For 17 crystals of the NiAs type, the maximum zone-centre phonon frequency without LO shift and lattice parameter c were calculated with PET-OMAD-S in UPET 0.3.1. The results are listed in the table below.

| crystal | max. phonon at Γ, no LO shift (cm⁻¹) | c (Å) |
|---|---|---|
| TiSi | 443.93 | 8.21 |
| TiSn | 272.56 | 6.74 |
| CdS | 262.98 | 6.37 |
| VP | 412.96 | 6.26 |
| RhBi | 205.98 | 5.63 |
| PdTe | 188.74 | 5.60 |
| RhTe | 205.86 | 5.60 |
| AuSn | 158.53 | 5.55 |
| PdGe | 220.96 | 5.53 |
| AgAs | 189.77 | 5.52 |
| ZnPt | 197.12 | 5.50 |
| PtSn | 186.99 | 5.44 |
| NiTe | 213.08 | 5.19 |
| NiBi | 210.50 | 5.17 |
| CoSb | 270.94 | 5.12 |
| NiSb | 257.23 | 5.08 |
| CuSn | 232.09 | 4.98 |

Of the crystals listed, TiSi has the highest maximum zone-centre phonon frequency without LO shift, 443.93 cm⁻¹, and AuSn has the lowest, 158.53 cm⁻¹. Here the lattice parameter c and the maximum zone-centre phonon frequency without LO shift do not vary together in any recognizable way. CdS and VP have nearly the same lattice parameter c (6.37 Å and 6.26 Å) but clearly different maximum zone-centre phonon frequencies without LO shift (262.98 cm⁻¹ and 412.96 cm⁻¹).